For 10 crystals that contain tellurium, the band gaps were calculated with PBE0 using the unnamed plane-wave code. The values are given below. No calculation is needed for the mean atomic mass, which is fixed by the formula of each crystal.

```
crystal,structure,band gap (eV),mean atomic mass (u)
BiTeBr,P3m1,2.43,138.83
BaTe,rock salt,3.00,132.47
NbTe,WC type,0.00,110.25
Cd2TeSe,P-4m2,1.92,107.85
SrTe,rock salt,3.15,107.61
GeTe,R3m,1.25,100.11
ZnTe,zinc blende,2.76,96.49
LiInTe2,chalcopyrite,2.99,94.24
GaGeTe,R-3m,1.52,89.98
K2Te,antifluorite,3.58,68.60
```

The largest band gap in the table is found for K2Te (3.58 eV), and the smallest band gap for NbTe (0.00 eV). Within this table, band gap cannot be predicted from mean atomic mass in any evident way.